Here we list electron affinity, ionisation energy and band gap for 12 films that contain phosphorus. The calculations used PBE+D3(BJ) and were run in GPAW. Before these calculations, all structures had been relaxed with PBEsol.

<table>
<tr><th>crystal</th><th>crystal structure</th><th>film</th><th>electron affinity (eV)</th><th>ionisation energy (eV)</th><th>band gap (eV)</th></tr>
<tr><td>Ga3SbAsP(11-20)</td><td>P3m1</td><td>6.1 Å</td><td>4.652</td><td>4.90</td><td>0.2</td></tr>
<tr><td>BiP(11-20)</td><td>R3m</td><td>6.1 Å</td><td>4.034</td><td>4.41</td><td>0.4</td></tr>
<tr><td>AlGaInP3(010)</td><td>Imm2</td><td>5.9 Å</td><td>4.923</td><td>5.32</td><td>0.4</td></tr>
<tr><td>InBP2(11-20)</td><td>R3m</td><td>7.3 Å</td><td>4.417</td><td>4.99</td><td>0.6</td></tr>
<tr><td>Ga3InAs2P2(010)</td><td>Cm</td><td>10.0 Å</td><td>4.193</td><td>5.09</td><td>0.9</td></tr>
<tr><td>Ga2InAs2P(100)</td><td>I-4m2</td><td>8.1 Å</td><td>3.880</td><td>4.81</td><td>0.9</td></tr>
<tr><td>GaP(110)</td><td>zinc blende</td><td>9.6 Å</td><td>4.283</td><td>5.29</td><td>1.0</td></tr>
<tr><td>AlInAsP(11-20)</td><td>R3m</td><td>12.2 Å</td><td>3.962</td><td>5.02</td><td>1.1</td></tr>
<tr><td>InP(110)</td><td>zinc blende</td><td>12.5 Å</td><td>4.059</td><td>5.19</td><td>1.1</td></tr>
<tr><td>GaIn2P3(100)</td><td>I-4m2</td><td>8.1 Å</td><td>3.998</td><td>5.20</td><td>1.2</td></tr>
<tr><td>GaTlAsP(11-20)</td><td>R3m</td><td>4.1 Å</td><td>3.941</td><td>5.17</td><td>1.2</td></tr>
<tr><td>NaPF6(001)</td><td>Fm-3m</td><td>11.7 Å</td><td>2.212</td><td>9.33</td><td>7.1</td></tr>
</table>

- The table shows a trend. Where the band gap is larger, the electron affinity is mostly smaller.
- The trend does not hold for GaP(110) and BiP(11-20). Band gap: 1.0 eV for GaP(110), 0.4 eV for BiP(11-20). Electron affinity: 4.283 eV for GaP(110), 4.034 eV for BiP(11-20). So GaP(110) has the larger band gap, but its electron affinity is larger.
- The largest band gap belongs to NaPF6(001) (7.1 eV). The smallest band gap belongs to Ga3SbAsP(11-20) (0.2 eV).